Crystals of space group Amm2: density, mean nearest-neighbour distance and formation energy

The table below lists the density, mean nearest-neighbour distance and formation energy of 10 crystals of space group Amm2, all calculated with r2SCAN+SOC in the unnamed plane-wave code.

\begin{tabular}{lrrr}
\hline
crystal & density (g/cm³) & mean nearest-neighbour distance (Å) & formation energy (eV/atom) \\
\hline
Ta5Nb3N8 & 12.7 & 2.2017 & -1.266 \\
Ta5V3N8 & 12.3 & 2.1405 & -1.240 \\
ZrW2MoN2 & 12.2 & 2.0570 & -0.411 \\
ZrVW2N2 & 11.7 & 2.0213 & -0.565 \\
TaWSi2Ge2 & 10.6 & 2.6726 & -0.140 \\
W2Si3Ge & 10.5 & 2.6025 & -0.156 \\
Zr2TeSe & 7.3 & 2.7901 & -1.167 \\
TiTaAl4 & 5.9 & 2.7151 & -0.382 \\
TiAl4Mo & 4.6 & 2.6691 & -0.336 \\
Ba2Na3SrP3 & 3.5 & 3.0690 & -0.982 \\
\hline
\end{tabular}

On the whole, the density decreases as the mean nearest-neighbour distance increases. A case that runs against it is Ta5Nb3N8, whose mean nearest-neighbour distance of 2.2017 Å exceeds the 2.0213 Å of ZrVW2N2, while its density of 12.7 g/cm³ is higher than the value for ZrVW2N2, 11.7 g/cm³. We see the same departure from the trend for Zr2TeSe and TiAl4Mo. Although Zr2TeSe has a larger mean nearest-neighbour distance than TiAl4Mo (2.7901 Å versus 2.6691 Å), its density (7.3 g/cm³) is higher than that of TiAl4Mo (4.6 g/cm³). Compare TaWSi2Ge2 with TiAl4Mo. Their mean nearest-neighbour distances are almost equal, 2.6726 Å and 2.6691 Å, while their densities differ clearly: 10.6 g/cm³ against 4.6 g/cm³.